# Survey of gallium-doped crystals: substitution energy, change in volume per atom and distance to the site's neighbours

For 8 gallium-doped crystals, the substitution energy, change in volume per atom and distance to the site's neighbours were calculated with PBE, using GPAW. The table collects the results.

```
crystal   crystal structure                                                                 defect  substitution energy (eV)  change in volume (%)  mean distance to neighbours (Å)
TaSiC2                 P3m1                                             Ga-doped, cell of 36 atoms                       0.9                   1.2                            2.102
LiH               rock salt                                             Ga-doped, cell of 54 atoms                       3.1                   4.4                            2.250
VCoSi          half-Heusler                                             Ga-doped, cell of 24 atoms                       1.6                   1.0                            2.409
Si14GeSn              P-42m                                             Ga-doped, cell of 32 atoms                       0.5                   0.6                            2.451
Si                     Ia-3                                             Ga-doped, cell of 32 atoms                       0.4                   0.3                            2.481
BaAlGe                P-6m2  Ga-doped, +2.25% biaxial strain in the (0001) plane, cell of 24 atoms                      -0.2                  -0.2                            2.600
MgZnSe2               P-4m2                                             Ga-doped, cell of 32 atoms                       2.3                   0.7                            2.619
AuPtSn4                R-3m                                             Ga-doped, cell of 24 atoms                      -0.3                  -1.5                            3.059
```

- The change in volume per atom and the distance to the site's neighbours tend to move in opposite directions: a larger change in volume per atom usually comes with a smaller distance to the site's neighbours.
- Compare Ga-doped MgZnSe2 with Ga-doped Si: a larger change in volume per atom for Ga-doped MgZnSe2 (0.7 % against 0.3 %) comes with a larger distance to the site's neighbours (2.619 Å against 2.481 Å).
- The 4 crystals that contain silicon have a mean distance to the site's neighbours of 2.361 Å, the others one of 2.632 Å.
- The distance to the site's neighbours ranges from 2.102 Å for Ga-doped TaSiC2 to 3.059 Å for Ga-doped AuPtSn4.

Defect energies here are for neutral defects, with atoms exchanged against the pure elements.